The following values are calculated, not measured: band gaps for 7 crystals with the half-Heusler structure that contain germanium, obtained with WC in FLEUR. Before these calculations, the structures were relaxed with a different method, PBEsol. The mean atomic mass follows from the formula alone and was not calculated.

```
crystal  mean atomic mass (u)  band gap (eV)
ZrNiGe                     74          0.720
TiNiGe                     60          0.670
HfNiGe                    103          0.613
NaAlGe                     41          0.188
PdRuGe                     93          0.000
LiAlGe                     36          0.000
AlAgGe                     69          0.000
```

- Going down the group in the series TiNiGe 0.670 eV, ZrNiGe 0.720 eV, HfNiGe 0.613 eV, the band gap does not change in one direction.
- Comparing the band gap with the mean atomic mass across the table, no consistent relation emerges.
- Averaged over the 3 crystals that contain nickel, the band gap is 0.668 eV. For the rest of the table the mean is 0.047 eV.